For 6 crystals that contain aluminium, the mean nearest-neighbour distance and band gap were calculated with sX-LDA using VASP, and the results are collected in the table below. The mean atomic mass column is taken from the formula rather than from the calculations.

\begin{tabular}{lrrrr}
\hline
crystal & structure & mean nearest-neighbour distance (Å) & band gap (eV) & mean atomic mass (u) \\
\hline
AlSb & NiAs type & 2.81 & 0.0 & 74.37 \\
Al2GaSbAs2 & P3m1 & 2.45 & 0.6 & 65.88 \\
Al2TeSe & P3m1 & 2.52 & 1.2 & 65.13 \\
Al2SbAs & P-6m2 & 2.66 & 0.0 & 62.66 \\
AlAs & NiAs type & 2.58 & 0.0 & 50.95 \\
AlS & P6\_3/mmc & 2.28 & 1.9 & 29.52 \\
\hline
\end{tabular}

Of the crystals listed, AlSb has the largest mean nearest-neighbour distance (2.81 Å) and AlS the smallest (2.28 Å). As a rule, though not in every case, the band gap is smaller where the mean nearest-neighbour distance is larger. Compare Al2TeSe with Al2GaSbAs2: the former has the larger mean nearest-neighbour distance, at 2.52 Å against 2.45 Å, but its band gap of 1.2 eV is larger than the 0.6 eV of Al2GaSbAs2.